# Data set of crystals of 5 elements with mean nearest-neighbour distance, density, formation energy and band gap

In this table, 10 crystals of 5 elements appear with their mean nearest-neighbour distance, density, formation energy and band gap. None of the numbers were measured. All were calculated with LDA in VASP.

| crystal | mean nearest-neighbour distance (Å) | density (g/cm³) | formation energy (eV/atom) | band gap (eV) |
|---|---|---|---|---|
| ZrHf4TiSi2O16 (P-4m2) | 1.7984 | 7.07 | -3.5910 | 4.040 |
| Cr2Cu6BrClO8 (P4mm) | 1.8973 | 5.73 | -1.1857 | 0.000 |
| LuScTiGeO6 (R3) | 1.9747 | 6.10 | -3.2748 | 1.788 |
| LaScAlInO6 (R3) | 1.9872 | 6.15 | -3.2697 | 2.895 |
| Sr4Ti2NbSnO12 (I4/mmm) | 2.0983 | 5.76 | -3.2662 | 0.000 |
| Si3Ge2Sn3PbC3 (Cm) | 2.1244 | 6.02 | 0.5174 | 0.000 |
| NaCaHfNbO6 (F-43m) | 2.1315 | 5.69 | -3.2586 | 2.493 |
| Al3Ga5SbAs4N3 (P3m1) | 2.1698 | 5.11 | -0.2460 | 0.000 |
| ZnBeGe2As2P2 (C2) | 2.2443 | 4.65 | -0.1836 | 0.684 |
| NbGa4Fe2WGe4 (I-42m) | 2.5049 | 8.66 | -0.0685 | 0.000 |

Of all entries, Si3Ge2Sn3PbC3 has the highest formation energy (0.5174 eV/atom) and ZrHf4TiSi2O16 the lowest (-3.5910 eV/atom). As a tendency, mean nearest-neighbour distance and formation energy rise together. Entries with a larger mean nearest-neighbour distance generally show a higher formation energy. For LaScAlInO6 and Cr2Cu6BrClO8 the tendency is reversed: mean nearest-neighbour distance 1.9872 Å against 1.8973 Å, formation energy -3.2697 eV/atom against -1.1857 eV/atom, so LaScAlInO6 has the larger mean nearest-neighbour distance but the lower formation energy. With a mean nearest-neighbour distance of 2.1698 Å against 2.1244 Å for Si3Ge2Sn3PbC3, Al3Ga5SbAs4N3 has the larger mean nearest-neighbour distance of the two. Here too the tendency fails, since the formation energy of Al3Ga5SbAs4N3 (-0.2460 eV/atom) is lower than that of Si3Ge2Sn3PbC3 (0.5174 eV/atom). The 6 crystals that contain oxygen have a mean formation energy of -2.9743 eV/atom. For the others, the mean is 0.0048 eV/atom.

LDA usually gives volumes slightly smaller than measured, and so densities slightly too high.